**Product of resistivity and mean free path and formation energy of crystals of two elements**

For 6 crystals of two elements, the table gives product of resistivity and mean free path and formation energy. The values come from PBEsol calculations run in VASP 6.6.1. Only the mean atomic mass is not calculated. It is fixed by the formula.

\begin{tabular}{lrrrr}
\hline
crystal & structure & resistivity × mean free path (×10⁻¹⁶ Ω m²) & mean atomic mass (u) & formation energy (eV/atom) \\
\hline
CuRu & WC type & 4.6 & 82 & 0.342 \\
AlMo3 & Fm-3m & 7.3 & 79 & 0.010 \\
NbMo3 & R-3m & 8.0 & 95 & -0.077 \\
V5Si & Cmmm & 12.0 & 47 & -0.276 \\
ZnPt & CsCl type & 8.6 & 130 & -0.508 \\
LaH2 & fluorite & 16.8 & 47 & -0.677 \\
\hline
\end{tabular}

Product of resistivity and mean free path ranges from 4.6 ×10⁻¹⁶ Ω m² for CuRu up to 16.8 ×10⁻¹⁶ Ω m² for LaH2. Crystals with a higher formation energy mostly have a smaller product of resistivity and mean free path. The trend does not hold for V5Si and ZnPt. Although the formation energy of V5Si is higher (-0.276 eV/atom versus -0.508 eV/atom), its product of resistivity and mean free path is larger (12.0 ×10⁻¹⁶ Ω m² versus 8.6 ×10⁻¹⁶ Ω m²).